Band gap and bulk modulus across crystals that contain fluorine

The 15 crystals that contain fluorine in the table below are compared by their band gap and bulk modulus. Every entry is a calculated value, obtained with r2SCAN as implemented in the unnamed code.

| crystal | band gap (eV) | bulk modulus (GPa) |
|---|---|---|
| Li2F (CdI2 type) | 0.00 | 34.05 |
| ZnSnPF (P4/mmm) | 0.00 | 53.31 |
| La2AsClF2 (P4mm) | 0.60 | 76.70 |
| HgF2 (fluorite) | 1.50 | 105.65 |
| LaY2H6F3 (R-3m) | 2.25 | 67.35 |
| Cd3Br4F2 (I4/mmm) | 2.55 | 31.31 |
| MnZnF6 (Fm-3m) | 2.59 | 98.97 |
| MgMnF6 (Fm-3m) | 3.03 | 87.01 |
| KMnF3 (cubic perovskite) | 3.31 | 72.14 |
| RbSeCF3 (P2_1/c) | 4.33 | 11.07 |
| KZnF3 (cubic perovskite) | 4.64 | 84.63 |
| BaScBO3F2 (P-62c) | 5.61 | 69.26 |
| BaClF (P4/nmm) | 5.95 | 46.70 |
| RbCOF3 (P2_1/c) | 7.17 | 18.66 |
| SrCaF4 (P4/mmm) | 7.60 | 81.06 |

The bulk modulus does not appear to follow the band gap in any recognisable way here. Similar band gaps of 2.55 eV and 2.59 eV conceal a clear difference in bulk modulus between Cd3Br4F2 and MnZnF6: 31.31 GPa compared with 98.97 GPa. Those 3 crystals that contain manganese average 86.04 GPa in bulk modulus, while the remaining ones average 56.65 GPa. The spread in bulk modulus is bounded by RbSeCF3, at 11.07 GPa, and HgF2, at 105.65 GPa.